Using MACE-MPA-0 in MACE, I worked out the volume per atom and formation energy for 11 crystals that contain bismuth, and these calculated values make up the table below.

```
crystal	structure	volume per atom (Å³)	formation energy (eV/atom)
YBi2	Cmce	30.7	-0.57
ThBi	Imma	30.3	-0.35
Li2TaBiN4	C2/m	11.9	-0.27
DyBi	NiAs type	32.5	-0.81
SrCdFeBi	I4/mmm	27.1	-0.04
GaCu2BiO4	P-3m1	14.2	-1.09
BiSb3PClO4	Cm	19.3	-1.02
CuGeBiSe	R3m	26.7	-0.05
BaSrBi	Imm2	42.6	-0.75
Ga3InBiAs3	Amm2	27.5	-0.20
Mn3Cr3Bi2	P-6m2	16.7	0.40
```

No clear trend links the formation energy to the volume per atom in this set of results. The formation energy ranges from -1.09 eV/atom for GaCu2BiO4 up to 0.40 eV/atom for Mn3Cr3Bi2.